### Calculated values of mean nearest-neighbour distance and formation energy for crystals that contain carbon

I computed the mean nearest-neighbour distance and formation energy of 12 crystals that contain carbon at the r2SCAN level with VASP, and the table below summarizes the values.

```json
[
  {"crystal": "Zr3Ta4C7 (R3m)", "mean nearest-neighbour distance (Å)": 2.265, "formation energy (eV/atom)": -0.8984},
  {"crystal": "Nb2Al3C4 (P6_3/mmc)", "mean nearest-neighbour distance (Å)": 2.056, "formation energy (eV/atom)": -0.4334},
  {"crystal": "Ta2NbC3 (Immm)", "mean nearest-neighbour distance (Å)": 2.229, "formation energy (eV/atom)": -0.7199},
  {"crystal": "HfTiC2 (Cm)", "mean nearest-neighbour distance (Å)": 2.209, "formation energy (eV/atom)": -1.0622},
  {"crystal": "ZrHf2C3 (P-3m1)", "mean nearest-neighbour distance (Å)": 2.325, "formation energy (eV/atom)": -1.1420},
  {"crystal": "HfTaNb2C4 (R3m)", "mean nearest-neighbour distance (Å)": 2.245, "formation energy (eV/atom)": -0.8482},
  {"crystal": "Ta5SiC6 (P31m)", "mean nearest-neighbour distance (Å)": 2.030, "formation energy (eV/atom)": -0.3605},
  {"crystal": "Si3GeC4 (P-43m)", "mean nearest-neighbour distance (Å)": 1.902, "formation energy (eV/atom)": -0.1876},
  {"crystal": "Zr2Ta4WC7 (Cm)", "mean nearest-neighbour distance (Å)": 2.215, "formation energy (eV/atom)": -0.7247},
  {"crystal": "Ta2VC3 (Immm)", "mean nearest-neighbour distance (Å)": 2.171, "formation energy (eV/atom)": -0.6494},
  {"crystal": "Zr6AlSnC2 (Fm-3m)", "mean nearest-neighbour distance (Å)": 2.458, "formation energy (eV/atom)": -0.6448},
  {"crystal": "Ta3NbC4 (P-6m2)", "mean nearest-neighbour distance (Å)": 2.143, "formation energy (eV/atom)": -0.5839}
]
```

In this set, the formation energy is highest for Si3GeC4 and lowest for ZrHf2C3. The mean nearest-neighbour distance and the formation energy mostly move in opposite directions in this table: a larger mean nearest-neighbour distance usually goes with a lower formation energy.

This does not hold for Zr6AlSnC2 and HfTiC2. Although the mean nearest-neighbour distance of Zr6AlSnC2 is larger (2.458 Å compared with 2.209 Å), its formation energy of -0.6448 eV/atom is higher than the -1.0622 eV/atom of HfTiC2. The 3 crystals that contain hafnium have a mean formation energy of -1.0175 eV/atom, compared with -0.5781 eV/atom for the others.